The calculations cover 6 sheets that contain platinum. They were run with PBE+D3(BJ) in GPAW. The table collects the resulting mean nearest-neighbour distance, effective hole mass and effective electron mass.

```
crystal           form  mean nearest-neighbour distance (Å)  hole mass (mₑ)  electron mass (mₑ)
PtS2          3 layers                                 2.39            1.06                 0.4
HfPtSe3S      4 layers                                 2.52            0.45                 0.4
PtSnS4    single layer                                 2.43            0.48                 0.5
PtSnSeS3      2 layers                                 2.45            0.76                 0.7
HfPt2S6       2 layers                                 2.42            1.01                 1.0
PtO2      single layer                                 2.04            2.79                 1.5
```

Crystals with a larger effective hole mass mostly have a smaller mean nearest-neighbour distance. This is a tendency, not a strict rule. An exception appears with PtSnSeS3 and PtSnS4. Of the two, PtSnSeS3 has the larger effective hole mass: 0.76 mₑ versus 0.48 mₑ. Its mean nearest-neighbour distance, however, is larger: 2.45 Å versus 2.43 Å.